Calculations with r2SCAN in GPAW 26.7.0 were carried out for 9 crystals of space group P4/nmm that contain sulfur, and the resulting band gap, density and lattice parameter a are tabulated below. A note on the mass column. No calculation is needed for it. It comes from the chemical formula alone.

| crystal | band gap (eV) | mean atomic mass (u) | density (g/cm³) | a (Å) |
|---|---|---|---|---|
| Pb2TeS | 0.50 | 143.5 | 7.733 | 4.444 |
| Pb2SeS | 0.59 | 131.4 | 7.789 | 4.292 |
| BaNiS2 | 0.00 | 65.0 | 4.957 | 4.415 |
| CsNaS | 3.09 | 62.7 | 3.426 | 4.809 |
| ZrS | 0.00 | 61.6 | 5.697 | 3.598 |
| ZrSiS | 0.00 | 50.5 | 4.904 | 3.549 |
| RbNaS | 2.97 | 46.8 | 2.802 | 4.693 |
| NaCuS | 0.84 | 39.5 | 3.932 | 3.890 |
| KLiS | 3.76 | 26.0 | 2.010 | 4.310 |

Split the table in two. The 3 crystals that contain sodium have a mean band gap of 2.30 eV. The others have a mean of 0.81 eV. The band gap and the density tend to move in opposite directions in this table. A crystal with a larger band gap will most often have a lower density. A few may break the pattern. The trend does not hold for every pair. Compare Pb2SeS with BaNiS2. The band gap of Pb2SeS is 0.59 eV, that of BaNiS2 is 0.00 eV. But the density of Pb2SeS is higher, at 7.789 g/cm³ against 4.957 g/cm³.